### Comparing net spin moment per atom and mean nearest-neighbour distance across crystals of two elements

Below are 14 crystals of two elements. Their net spin moment per atom and mean nearest-neighbour distance come from calculations with PBEsol, run in the unnamed plane-wave code. Keep in mind that the mean atomic mass is fixed by the formula. It is not an outcome of the calculations.

```
crystal   structure  mean atomic mass (u)  net moment per atom (μB)  mean nearest-neighbour distance (Å)
Fe3C           R-3c                  44.9                      1.29                               1.8788
Cu3O4         Fd-3m                  36.4                      0.31                               1.9272
Co3Cu5         P2/m                  61.8                      0.58                               2.4418
Ni3Pd          Pmmm                  70.6                      0.57                               2.4569
AlNi3      P6_3/mmc                  50.8                      0.12                               2.4720
Fe5Pd         P-3m1                  64.3                      2.22                               2.5608
MnIr         P4/mmm                 123.6                      0.00                               2.5950
TiCl2      fluorite                  39.6                      0.67                               2.6491
NiAg       I4_1/amd                  83.3                      0.12                               2.6614
CrPd4          I4/m                  95.5                      0.62                               2.7063
CrAu7         Fm-3m                 178.8                      0.55                               2.8738
EuSi3    Cu3Au type                  59.1                      0.00                               2.8950
ErAu           Cmcm                 182.1                      1.24                               2.9577
ErNb        WC type                 130.1                      1.31                               3.0849
```

The mean atomic mass and the net spin moment per atom show no clear relation in this table. For the net spin moment per atom, a mean of 1.14 μB holds for the 3 crystals that contain palladium, and a mean of 0.56 μB for the others.